### Calculated maximum atomic spin moment and degree of spin polarisation near the Fermi level for crystals of four elements

This table holds the maximum atomic spin moment and degree of spin polarisation near the Fermi level of 16 crystals of four elements, calculated with LDA in GPAW. The geometries come from an earlier relaxation with r2SCAN.

```
crystal,structure,max. spin moment of an atom (μB),degree of spin polarisation (%)
Al2Ni2Cu3Pt3,Pm,0.326,26.11
MgCoPI,Pmm2,1.587,49.75
NiCu2SnS4,I-4,0.548,23.33
MnAlSbS,R3m,4.155,75.36
KLaRu2O6,I-42m,0.879,7.46
Cs2TiPCl,P-6m2,1.040,72.21
Al5CoNi3Cu,P4mm,0.330,4.76
Ba2TaFeO6,P4/mmm,3.266,49.82
Sr2ZrRuO6,I4/m,1.327,72.95
TiAl3Co3W,R-3m,0.286,18.68
HfCoPtSi2,Cmme,0.300,9.41
Al4CoPtIr2,Cmmm,0.449,5.51
Ba2NbFeO6,P4/mmm,3.237,42.08
CoNi2Ir3Si3,P3m1,0.678,8.99
ZrRuPb2O6,P4/mmm,0.884,3.59
Ba2CoMoO6,Fm-3m,2.554,99.50
```

Sorting by degree of spin polarisation near the Fermi level roughly sorts by maximum atomic spin moment too, since higher degrees of spin polarisation near the Fermi level tend to come with larger maximum atomic spin moments. One pair that does not fit is Al2Ni2Cu3Pt3 (degree of spin polarisation near the Fermi level 26.11 %, maximum atomic spin moment 0.326 μB) and ZrRuPb2O6 (degree of spin polarisation near the Fermi level 3.59 %, maximum atomic spin moment 0.884 μB). The degree of spin polarisation near the Fermi level of Al2Ni2Cu3Pt3 is higher, and still its maximum atomic spin moment is smaller. The maximum atomic spin moment ranges from 0.286 μB for TiAl3Co3W to 4.155 μB for MnAlSbS. For MgCoPI I get a degree of spin polarisation near the Fermi level of 49.75 % and for Ba2TaFeO6 one of 49.82 %, so nearly the same. Their maximum atomic spin moments, 1.587 μB and 3.266 μB, are clearly apart.